Here we look at 11 crystals that contain tellurium. For each one, the mean nearest-neighbour distance, density and effective hole mass were computed with r2SCAN+D3(BJ), using the unnamed code, and the results are collected in the table.

| crystal | structure | mean nearest-neighbour distance (Å) | density (g/cm³) | hole mass (mₑ) |
|---|---|---|---|---|
| As2TeH4C | P2_1/c | 1.5965 | 3.14 | 3.76 |
| Ga3In3TeSe5 | Cm | 2.5222 | 5.31 | 0.26 |
| Al4GeSb2Te | I-42m | 2.5374 | 4.13 | 0.22 |
| AlGaCu2Te4 | I-4 | 2.5764 | 5.67 | 0.25 |
| YSiTe3 | P-31m | 2.5920 | 5.00 | 0.41 |
| Zn5CdTe5Se | P3m1 | 2.6045 | 5.69 | 0.34 |
| Sc2GeTe | I-42d | 2.6711 | 3.82 | 0.91 |
| ScSbTe2Se | R3m | 2.8476 | 5.69 | 0.54 |
| BiSbTeSe2 | Cm | 2.9081 | 6.84 | 0.40 |
| BiTeBr | Pnma | 3.0049 | 6.84 | 1.57 |
| BiSbTe3 | P2/m | 3.0459 | 6.99 | 0.13 |

In this table, mean nearest-neighbour distance and density tend to move in the same direction, with a larger mean nearest-neighbour distance in most cases pairing with a higher density. The trend breaks for Sc2GeTe and Ga3In3TeSe5: Sc2GeTe has a larger mean nearest-neighbour distance (2.6711 Å, against 2.5222 Å for Ga3In3TeSe5), but the density of Sc2GeTe is lower, at 3.82 g/cm³ against 5.31 g/cm³. Of all the crystals listed, BiSbTe3 has the highest density and As2TeH4C the lowest density, with 6.99 g/cm³ and 3.14 g/cm³. Splitting the table helps here. Crystals that contain bismuth, 3 in all, average 6.89 g/cm³ in density, and the rest average 4.81 g/cm³. We cannot tell from these calculations whether all of the crystals can be made. Some of them exist only on paper.